# Overview of lattice parameter a, net spin moment per atom and formation energy for crystals of space group Fm-3m that contain boron

You'll find 13 crystals of space group Fm-3m that contain boron listed below together with their lattice parameter a, net spin moment per atom and formation energy, each calculated with PBE using VASP.

```
crystal       a (Å)  net moment per atom (μB)  formation energy (eV/atom)
Sc2Co21B6     10.54                     0.727                      -0.262
Mg3Ni20B6     10.55                     0.000                      -0.311
InCo22B6      10.50                     0.919                      -0.105
Ti3Co20B6     10.48                     0.537                      -0.343
Mn11Cr12B6    10.62                     0.035                      -0.178
Zn3Ni20B6     10.48                     0.000                      -0.279
Fe12Ni8Sn3B6  10.74                     0.779                      -0.177
Ca2Fe21B6     10.83                     1.513                      -0.075
Ta2Ni21B6     10.51                     0.000                      -0.333
Nb3Ni20B6     10.59                     0.000                      -0.351
V2Ru21B6      11.27                     0.000                      -0.132
Zr3Ni20B6     10.68                     0.000                      -0.434
Co21Re2B6     10.42                     0.638                      -0.194
```

Of all the crystals here, Ca2Fe21B6 has the highest formation energy (-0.075 eV/atom) and Zr3Ni20B6 the lowest (-0.434 eV/atom). If you compare two crystals, the one with the larger net spin moment per atom usually has the higher formation energy as well. There are exceptions, such as Ti3Co20B6 compared with V2Ru21B6. The net spin moment per atom is larger for Ti3Co20B6, at 0.537 μB rather than 0.000 μB, and yet the formation energy is lower, at -0.343 eV/atom rather than -0.132 eV/atom. If you take the 6 crystals that contain nickel, their mean formation energy comes to -0.314 eV/atom, against -0.184 eV/atom for the remainder.